Calculated gap between filled and empty levels and maximum shift of a host atom for point defects in crystals that contain oxygen

The table lists gap between filled and empty levels and maximum shift of a host atom for 17 point defects in crystals that contain oxygen, calculated with r2SCAN+D3(BJ)-ATM in the unnamed code.

| crystal | crystal structure | defect | gap between filled and empty levels (eV) | max. shift of a host atom (Å) |
|---|---|---|---|---|
| Sr3GeO5 | P-43m | O interstitial, cell of 37 atoms | 3.06 | 0.14 |
| In2O3 | R-3c | O vacancy, cell of 39 atoms | 1.42 | 0.22 |
| GaInCu2O4 | Pmma | Li interstitial, cell of 33 atoms | 0.00 | 0.52 |
| GeSnO4 | Cmmm | O interstitial, cell of 25 atoms | 2.11 | 0.70 |
| Zn2BiSbO6 | R-3 | Zn vacancy, cell of 39 atoms | 0.00 | 0.33 |
| ScGaCu2O4 | P-3m1 | Sc-on-Cu antisite, cell of 32 atoms | 0.50 | 0.13 |
| La2LuScO6 | Pm | O vacancy (site 1 of 6), cell of 29 atoms | 1.17 | 0.08 |
| Mg2ZnCdO4 | Pmm2 | O vacancy (site 1 of 4), cell of 31 atoms | 2.03 | 0.31 |
| GeSn3O8 | C2/m | O vacancy (site 1 of 3), cell of 35 atoms | 1.64 | 0.40 |
| SnSiO4 | C222_1 | Sn vacancy, cell of 23 atoms | 1.02 | 0.77 |
| Zr2HfTiSi4O16 | C2 | O vacancy (site 3 of 8), cell of 23 atoms | 1.16 | 0.21 |
| Ca2VO3 | C2/m | Ca vacancy, cell of 47 atoms | 0.02 | 0.18 |
| Mg5Zn2O7 | C2/m | O vacancy (next to 3 Mg and 3 Zn), cell of 55 atoms | 2.91 | 0.40 |
| ZnSn3O4 | P-1 | Zn-on-Sn antisite (site 2 of 3), cell of 32 atoms | 1.29 | 0.11 |
| LiRuBi2O6 | P2_1/c | Li vacancy, cell of 39 atoms | 0.00 | 0.22 |
| MgVO2 | C2/m | Li interstitial, cell of 33 atoms | 0.00 | 0.23 |
| SiGeSn2O8 | P2 | Sn-on-Ge antisite, cell of 48 atoms | 3.08 | 0.15 |

Knowing the maximum shift of a host atom of a crystal in this set says little about its gap between filled and empty levels.